**Computed change in volume per atom and distance to the site's neighbours of point defects in crystals that contain antimony**

In the following table you will find 17 point defects in crystals that contain antimony together with their change in volume per atom and distance to the site's neighbours. All of these numbers were calculated with SevenNet-l3i5+D3(BJ) in SevenNet 0.13.0.

```
crystal,crystal structure,defect,change in volume (%),mean distance to neighbours (Å)
Sb4S4I3Br,Pm,"As-doped, cell of 24 atoms",0.38,2.70
BiSb3Te5Se,R3m,"P-doped, cell of 30 atoms",-2.22,2.66
SbI3,R-3,"Se-doped, cell of 32 atoms",-0.86,2.63
Sb2TeSe2,R3m,"Bi-doped, +3% biaxial strain in the (0001) plane, cell of 35 atoms",0.52,3.00
InSb,wurtzite,5.56% Te,0.21,2.94
Sb2Te2Se,R3m,"Pb-doped, cell of 35 atoms",0.80,3.10
AlIn2SbP2,P3m1,"Ru-doped, cell of 36 atoms",-2.41,2.27
KHgSb,P6_3/mmc,25% Se,-2.27,2.83
Ag3SbS3,R3c,"Si-doped, cell of 28 atoms",-3.76,2.16
Sb2Se3,Pnma,"I-doped, cell of 40 atoms",1.78,3.12
SbSeI,Pnma,12.5% Pb,-0.01,3.08
BiSbTe2Se,R3m,25% Sn,-0.08,3.09
Sb2Te2S,R3m,"Br-doped, cell of 35 atoms",2.42,3.07
Al2Ga2InSb5,R3m,"Sn-doped, cell of 40 atoms",-0.10,2.66
Sb2AsS2,C2/m,"Mn-doped, cell of 30 atoms",-2.15,2.52
AlSb,I-4m2,"12.5% Sn, −1.5% biaxial strain in the (001) plane",2.03,2.83
SbAs5Te7Se2,P3m1,"S-doped, cell of 45 atoms",-0.41,2.52
```

On the whole, the change in volume per atom is larger where the distance to the site's neighbours is larger, though not in every case. Compare BiSbTe2Se with 25% Sn with AlSb with 12.5% Sn. Although BiSbTe2Se with 25% Sn has the larger distance to the site's neighbours, 3.09 Å against 2.83 Å, its change in volume per atom of -0.08 % is smaller than that of AlSb with 12.5% Sn, 2.03 %.

The distance to the site's neighbours of BiSbTe2Se with 25% Sn (3.09 Å) is close to that of Br-doped Sb2Te2S (3.07 Å). Their changes in volume per atom, however, differ clearly, at -0.08 % and 2.42 %. I find the largest change in volume per atom for Br-doped Sb2Te2S, 2.42 %, and the smallest for Si-doped Ag3SbS3, -3.76 %.